### Results for crystals that contain tellurium: minimum direct gaps

With r2SCAN0 in VASP 6.6.1, the minimum direct gaps were calculated for 6 crystals that contain tellurium, and the table collects the results. Structural relaxation had been carried out separately, with r2SCAN+rVV10. No calculation is needed for the mean atomic mass, which follows from the formula.

| crystal | mean atomic mass (u) | minimum direct gap (eV) |
|---|---|---|
| MoTe2 (P6_3/mmc) | 117.0 | 2.21 |
| BiSb3Te2Se4 (Cm) | 114.5 | 1.13 |
| ScGe2SbTe5 (P3m1) | 105.6 | 1.23 |
| Sc3BiTe2Se4 (Cm) | 91.5 | 2.55 |
| W4TeS7 (R3m) | 90.6 | 2.88 |
| Mo4TeS7 (R3m) | 61.3 | 2.77 |

In the table, the largest minimum direct gap belongs to W4TeS7 (2.88 eV) and the smallest minimum direct gap to BiSb3Te2Se4 (1.13 eV). Crystals with a larger minimum direct gap tend to have a lower mean atomic mass. A counterexample is MoTe2, whose minimum direct gap of 2.21 eV is larger than the 1.13 eV of BiSb3Te2Se4, while its mean atomic mass, 117.0 u, is higher than the 114.5 u found for BiSb3Te2Se4.